Calculated values of densities of states near the Fermi level are reported here for 6 crystals of space group Cmcm. They were obtained with Quantum ESPRESSO at the rev-vdW-DF2 level. The mean atomic mass is fixed by the chemical formula and is therefore not a result of the calculations.

```
crystal	DOS within 0.2 eV of the Fermi level (states/eV per atom)	mean atomic mass (u)
GeH4	0.144	15.3
CoSbH3	0.158	36.7
GeTe	0.268	100.1
HgS	0.354	116.3
CoSnH3	0.434	36.1
HgSe	0.490	139.8
```

Across the table, the density of states near the Fermi level is highest for HgSe (0.490 states/eV per atom) and lowest for GeH4 (0.144 states/eV per atom). The density of states near the Fermi level and the mean atomic mass are positively correlated in this set, in that a higher density of states near the Fermi level usually goes together with a higher mean atomic mass. CoSnH3 and GeTe depart from this trend: CoSnH3 has the higher density of states near the Fermi level (0.434 states/eV per atom against 0.268 states/eV per atom), yet its mean atomic mass is lower (36.1 u against 100.1 u).